The table below lists the effective hole mass and effective electron mass of 16 crystals of two elements, calculated with PBE in CP2K 2026.2. The structures used here come from an earlier relaxation with PBEsol.

| crystal | structure | hole mass (mₑ) | electron mass (mₑ) |
|---|---|---|---|
| GaAs | zinc blende | 0.07 | 0.03 |
| PbF2 | Pnma | 1.68 | 0.82 |
| HfO2 | P4_2/mnm | 1.90 | 0.77 |
| SiC | R3m | 0.64 | 0.39 |
| CdS | wurtzite | 0.33 | 0.13 |
| GeO2 | rutile | 1.32 | 0.22 |
| Rb2S3 | Cmc2_1 | 2.69 | 0.61 |
| TiO2 | C2/m | 3.77 | 1.95 |
| CaSe | rock salt | 0.38 | 0.37 |
| HfO2 | P2_1/c | 2.46 | 1.32 |
| CeO2 | fluorite | 1.46 | 2.56 |
| Y2O3 | P-3m1 | 0.88 | 0.77 |
| SiS2 | P6_222 | 0.94 | 0.32 |
| Li3P | P6_3/mmc | 0.66 | 0.29 |
| MnO | R-3m | 0.74 | 0.32 |
| ZnS | P6_3mc | 0.40 | 0.18 |

Crystals with a larger effective hole mass mostly have a larger effective electron mass as well. It does not hold for GeO2 and SiC. Here the crystal with the larger effective hole mass, GeO2 (1.32 mₑ against 0.64 mₑ), is also the one whose effective electron mass is smaller (0.22 mₑ against 0.39 mₑ). For the 7 crystals that contain oxygen, the mean effective hole mass is 1.79 mₑ, while the other crystals average 0.87 mₑ.